Table of formation energy and volume per atom for crystals of space group R3m

For 8 crystals of space group R3m, the table gives the formation energy and volume per atom as calculated with PBE+D3(BJ) in Quantum ESPRESSO 7.5. Only the mean atomic mass comes from the formula. It is not an outcome of the calculations.

```
crystal       mean atomic mass (u)  formation energy (eV/atom)  volume per atom (Å³)
BiSb3Te5Se                   129.1                      -0.178                30.898
ZnCd2HgSe2S2                  89.1                      -0.524                25.511
GePbP2                        85.4                       0.156                26.955
InBi2SbS6                     84.7                      -0.489                24.123
Al2PBr                        41.2                      -0.232                25.605
Al2B2SbN3                     29.9                      -0.488                11.048
Al2B2AsN3                     24.1                      -0.613                10.177
Al2B2PN3                      18.6                      -0.616                 9.639
```

- On the whole, a larger volume per atom goes with a higher mean atomic mass.
- GePbP2 and ZnCd2HgSe2S2 go against this tendency: GePbP2 has the larger volume per atom of the two (26.955 Å³ against 25.511 Å³), yet its mean atomic mass, 85.4 u, is lower than that of ZnCd2HgSe2S2, 89.1 u.
- For Al2B2PN3 9.639 Å³, Al2B2AsN3 10.177 Å³, Al2B2SbN3 11.048 Å³, the volume per atom increases each time the changing element is replaced by the one below it in the group.
- Of the crystals in the table, BiSb3Te5Se has the largest volume per atom, 30.898 Å³, and Al2B2PN3 the smallest volume per atom, 9.639 Å³.